**Computed band gap, effective hole mass and effective electron mass for a set of crystals that contain zirconium**

We compute the band gap, effective hole mass and effective electron mass of 6 crystals that contain zirconium with AM05, using SIESTA, and collect the results in the table below. We relax all crystal structures with PBE before these calculations. We derive the mean atomic mass from each formula, independently of the calculations. Such calculations cannot tell whether each crystal is accessible in practice. Some of the structures exist only on paper.

| crystal | structure | mean atomic mass (u) | band gap (eV) | hole mass (mₑ) | electron mass (mₑ) |
|---|---|---|---|---|---|
| ZrHf3O8 | P1 | 63 | 3.9 | 1.786 | 1.886 |
| Zr3HfO8 | P1 | 48 | 3.7 | 1.808 | 1.814 |
| ZrSi5N8 | Pm | 25 | 2.4 | 1.131 | 1.107 |
| Zr2HfSiO8 | Cmmm | 43 | 2.3 | 2.140 | 0.772 |
| ZrHfGe2O8 | C2/m | 45 | 1.2 | 1.742 | 0.326 |
| ZrSnPb2O6 | P4/mmm | 72 | 2.1 | 1.686 | 0.313 |

The table spans effective electron mass values between 0.313 mₑ, for ZrSnPb2O6, and 1.886 mₑ, for ZrHf3O8. A larger effective electron mass mostly goes with a larger band gap in this set. One exception is ZrHfGe2O8: its effective electron mass is larger than that of ZrSnPb2O6 (0.326 mₑ against 0.313 mₑ), yet its band gap is smaller (1.2 eV against 2.1 eV).